This brief covers 16 point defects in crystals that contain zinc. Their maximum gap near the Fermi level, change in volume per atom and distance to the site's neighbours were calculated with r2SCAN, run in the unnamed code.

```
crystal,crystal structure,defect,max. gap near the Fermi level (eV),change in volume (%),mean distance to neighbours (Å)
ZnSiO3,R-3,12.5% Sn,4.12,3.58,2.03
Mg5Zn2O7,C2/m,"Al-doped, cell of 42 atoms",3.72,0.83,1.97
ZnSnF6,R-3,"Pb-doped, cell of 32 atoms",3.44,1.04,2.07
Zn3Al2SnO8,Cm,"Ga-doped, cell of 28 atoms",2.21,1.15,1.93
Zn2SeS,R3m,"Mg-doped, cell of 28 atoms",2.15,1.08,2.48
Mg2ZnCdO4,Amm2,"In-doped, cell of 32 atoms",1.91,0.39,2.08
ZnS,R3m,"Si-doped, cell of 30 atoms",1.47,0.74,2.48
Zn5CdTeSe5,Cm,6.67% Cu,1.37,-0.68,2.43
MgZn3Hg2S6,Cm,"Ga-doped, cell of 24 atoms",1.36,1.68,2.32
Mg2Zn3O5,Imm2,"Ag-doped, cell of 30 atoms",1.28,1.74,2.20
Mg2Zn4Te3S3,Cm,"In-doped, cell of 36 atoms",1.25,2.41,2.69
ZnGa2O4,spinel,"P-doped, cell of 28 atoms",1.22,5.00,2.28
ZnHgS2,P6_3mc,"Cl-doped, cell of 32 atoms",0.70,2.74,2.78
ZnGeAs2,I-42d,"Si-doped, cell of 32 atoms",0.57,-0.37,2.39
Mg2Zn2SiGeS8,C2/m,"Ga-doped, cell of 56 atoms",0.44,-0.10,2.49
Zn3P2,P4_2/nmc,"Ga-doped, cell of 40 atoms",0.25,0.33,2.43
```

The distance to the site's neighbours and the maximum gap near the Fermi level broadly run in opposite directions: crystals with a larger distance to the site's neighbours generally have a smaller maximum gap near the Fermi level. Mg-doped Zn2SeS and P-doped ZnGa2O4 run against this: Mg-doped Zn2SeS has the larger distance to the site's neighbours (2.48 Å against 2.28 Å), yet its maximum gap near the Fermi level is larger, 2.15 eV against 1.22 eV. ZnSiO3 with 12.5% Sn has the largest maximum gap near the Fermi level (4.12 eV), while Ga-doped Zn3P2 has the smallest maximum gap near the Fermi level (0.25 eV).